# Crystals of space group R3 that contain oxygen compared by maximum atomic spin moment and band gap

This table covers 10 crystals of space group R3 that contain oxygen. Its columns give the maximum atomic spin moment and band gap, computed with LDA using SIESTA 5.4.2. Before these calculations, the crystal structures had been relaxed. The method for that was PBEsol. The mean atomic mass is the exception among the columns. It follows from the formula alone.

| crystal | max. spin moment of an atom (μB) | mean atomic mass (u) | band gap (eV) |
|---|---|---|---|
| V2MnGaO6 | 4.061 | 32.3 | 0.00 |
| V3MoO6 | 1.183 | 34.5 | 0.00 |
| ScTiAlBiO6 | 0.000 | 42.5 | 0.00 |
| MnFeBi2O6 | 3.479 | 62.5 | 0.00 |
| InFe3O6 | 3.759 | 37.8 | 0.32 |
| TiMn2SnO6 | 4.361 | 37.2 | 0.55 |
| Ti2MnSnO6 | 4.453 | 36.5 | 1.15 |
| Ti2MnPbO6 | 4.457 | 45.4 | 1.22 |
| HfTiMn2O6 | 4.368 | 43.2 | 1.26 |
| ZrTiMn2O6 | 4.361 | 34.5 | 1.26 |

The band gap and the maximum atomic spin moment tend to move together. A larger band gap usually comes with a larger maximum atomic spin moment. There can be exceptions. Compare ZrTiMn2O6 with Ti2MnSnO6. The band gap is 1.26 eV for ZrTiMn2O6 and 1.15 eV for Ti2MnSnO6. The maximum atomic spin moment is 4.361 μB for ZrTiMn2O6 and 4.453 μB for Ti2MnSnO6. So here the trend breaks, since the maximum atomic spin moment of ZrTiMn2O6 is smaller. Group the crystals. The 7 that contain manganese have a mean maximum atomic spin moment of 4.220 μB. The remaining ones have a mean of 1.647 μB. Ti2MnPbO6 has the largest maximum atomic spin moment here, 4.457 μB. ScTiAlBiO6 has the smallest, 0.000 μB.